Using VASP with PBE, we computed the density and density of states near the Fermi level of 12 crystals of two elements, and the table reports the results. Unlike the other columns, the mean atomic mass is fixed by the formula and was not calculated.

| crystal | mean atomic mass (u) | density (g/cm³) | DOS within 0.2 eV of the Fermi level (states/eV per atom) |
|---|---|---|---|
| InAu2 (Amm2) | 169.59 | 13.9 | 0.27 |
| BiTe (R-3m) | 168.29 | 8.3 | 0.68 |
| WGe (P2_13) | 128.24 | 13.6 | 0.64 |
| TiIr (CsCl type) | 120.04 | 13.1 | 1.74 |
| Ga2Pb (cubic Laves) | 115.55 | 8.2 | 0.44 |
| Ba2N (R-3m) | 96.22 | 4.5 | 0.61 |
| RuGe (NiAs type) | 86.85 | 9.2 | 0.62 |
| AlIn (R-3m) | 70.90 | 5.3 | 0.47 |
| CuGe (P6/mmm) | 68.09 | 6.9 | 0.41 |
| Y2B (R-3m) | 62.87 | 4.1 | 1.90 |
| Mg2Zn (C2/c) | 38.00 | 3.2 | 0.31 |
| Li3Fe (Cu3Au type) | 19.17 | 2.1 | 1.32 |

The mean atomic mass and the density broadly rise together: a higher mean atomic mass usually goes with a higher density. BiTe runs against this trend. Its mean atomic mass is higher than that of TiIr (168.29 u against 120.04 u), yet its density is lower (8.3 g/cm³ against 13.1 g/cm³). For BiTe the mean atomic mass is higher than for TiIr, yet its density is lower. The reason is the volume per atom, which is 33.73 Å³ for BiTe and 15.17 Å³ for TiIr. As density is the mean atomic mass divided by this volume, the extra room taken by the atoms of BiTe more than offsets their greater mass.